Using rSCAN as implemented in GPAW, we computed the minimum direct gaps of 7 crystals of space group P-4m2. The table below summarizes these values. All structures had previously been relaxed with PBEsol, a different method from the one used for the properties. Unlike the other columns, the mean atomic mass comes from the formula rather than from the calculations.

```
crystal,minimum direct gap (eV),mean atomic mass (u)
Al2Ga3InP6,1.7,46.98
NbAlO4,2.6,30.65
ScNbO4,2.6,33.64
Be4Te3Se,2.2,62.23
LaNbO4,2.4,49.30
HfTiS4,0.6,59.10
LuNbO4,2.3,55.31
```

The 4 crystals that contain niobium have a mean minimum direct gap of 2.5 eV, while the others average 1.5 eV. There is a broad tendency for the minimum direct gap to be smaller in crystals whose mean atomic mass is higher. Compare LuNbO4 with Al2Ga3InP6. The mean atomic mass is higher for LuNbO4 (55.31 u against 46.98 u), but the minimum direct gap of LuNbO4 is larger (2.3 eV against 1.7 eV).